We calculated the basal-plane phonon-limited resistivity at 300 K and transverse speed of sound of 17 crystals of space group P-62m with PBEsol. The calculations were run in the unnamed plane-wave code. The results are in the table.

| crystal | basal-plane phonon-limited resistivity at 300 K (μΩ cm) | transverse speed of sound (km/s) |
|---|---|---|
| Pt5Mo | 35.9 | 2.0 |
| TaMo2N3 | 23.1 | 4.1 |
| ScTi5 | 56.7 | 3.3 |
| Zr3Ti3SiGe2 | 79.4 | 3.7 |
| Zr3Al3Cu2Rh | 75.4 | 3.2 |
| Al2Ir | 8.7 | 2.9 |
| Sc3Al3Ga2Ni | 29.6 | 4.2 |
| Sc3Al3Ga2Ru | 29.5 | 3.7 |
| Sc3Al3Ga2Pt | 37.3 | 3.7 |
| TaMoSi | 78.1 | 3.4 |
| TaW2N3 | 21.2 | 3.6 |
| Sc3Al3Ga2Ir | 33.0 | 3.6 |
| NbMoSi | 92.3 | 3.9 |
| ScNiGe | 38.9 | 3.4 |
| ZrTiSi | 75.4 | 4.0 |
| Zr3Al3Cu2Pt | 66.4 | 3.2 |
| HfTiSi | 57.5 | 3.4 |

NbMoSi has the highest basal-plane phonon-limited resistivity at 300 K in the table, at 92.3 μΩ cm. Al2Ir has the lowest basal-plane phonon-limited resistivity at 300 K, at 8.7 μΩ cm. We see no clear link between the transverse speed of sound and the basal-plane phonon-limited resistivity at 300 K here. The 5 crystals that contain silicon have a mean basal-plane phonon-limited resistivity at 300 K of 76.5 μΩ cm. For the rest, the mean is 38.0 μΩ cm.